### Sheets that contain selenium: band gap and mean nearest-neighbour distance

The table lists the band gap and mean nearest-neighbour distance of 10 sheets that contain selenium, calculated with PBE+D3(BJ) in VASP.

| crystal | form | band gap (eV) | mean nearest-neighbour distance (Å) |
|---|---|---|---|
| Al2TeSe | single layer | 1.555 | 2.551 |
| Sn4Se5S3 | 2 layers | 0.739 | 2.648 |
| SbAsTeSe2 | turned 180°, Se over As | 0.475 | 2.773 |
| GaInSe3 | single layer | 0.457 | 2.505 |
| Sb2Te2Se | parallel, Te over Se | 0.344 | 2.947 |
| TaSeS | single layer | 0.000 | 2.514 |
| ZrTiTeSe3 | 2 layers | 0.000 | 2.622 |
| VTeSe | single layer | 0.000 | 2.548 |
| NbSe2 | 4 layers | 0.000 | 2.595 |
| HfSnTeSe3 | single layer | 0.000 | 2.719 |

The calculated mean nearest-neighbour distance was largest for Sb2Te2Se (2.947 Å) and smallest for GaInSe3 (2.505 Å). No clear relation between mean nearest-neighbour distance and band gap was seen in this table. Although Al2TeSe and VTeSe were nearly matched in mean nearest-neighbour distance (2.551 Å against 2.548 Å), the band gap came out at 1.555 eV for Al2TeSe and 0.000 eV for VTeSe.